Listed below are the density, Young's modulus and Debye temperature of 15 crystals of three elements, as calculated with MACE-MPA-0 in MACE.

| crystal | density (g/cm³) | Young's modulus (GPa) | elastic Debye temperature (K) |
|---|---|---|---|
| SrLaSn8 (Amm2) | 6.822 | 47.0 | 176 |
| In2SeS (P4/nmm) | 5.756 | 39.7 | 189 |
| CoPdGe (P3m1) | 9.370 | 93.9 | 265 |
| Ti2CuPd (Pmm2) | 7.349 | 88.6 | 284 |
| GdLuO3 (P-3m1) | 9.329 | 111.6 | 294 |
| V2Zn5Al (C222) | 6.524 | 95.3 | 319 |
| TiPdSi (P4/nmm) | 6.451 | 142.9 | 386 |
| Si3SnC2 (Cmc2_1) | 4.298 | 132.8 | 466 |
| TaNbCo6 (Fm-3m) | 10.693 | 292.2 | 469 |
| TiNbGe (P-62m) | 7.264 | 246.3 | 477 |
| AlNi3C (Pm-3m) | 6.681 | 179.8 | 481 |
| TiNiSi (P-62m) | 5.652 | 202.1 | 522 |
| NbCrN2 (R-3m) | 7.401 | 224.5 | 524 |
| Zr4Si5Ge3 (Cm) | 5.823 | 244.3 | 534 |
| SiC3O8 (C2) | 2.908 | 183.3 | 829 |

- At the top end of the Debye temperature range stands SiC3O8 with 829 K. The bottom end is SrLaSn8 with 176 K.
- As a tendency, Young's modulus and Debye temperature rise together. Entries with a higher Young's modulus generally show a higher Debye temperature.
- One exception is TaNbCo6: its Young's modulus is higher than that of SiC3O8 (292.2 GPa against 183.3 GPa), yet its Debye temperature is lower, at 469 K against 829 K.
- For the crystals that contain carbon, 3 in number, the mean Debye temperature is 592 K. The rest come to 370 K.
- AlNi3C and SiC3O8 have nearly the same Young's modulus (179.8 GPa and 183.3 GPa) but clearly different Debye temperature: 481 K against 829 K.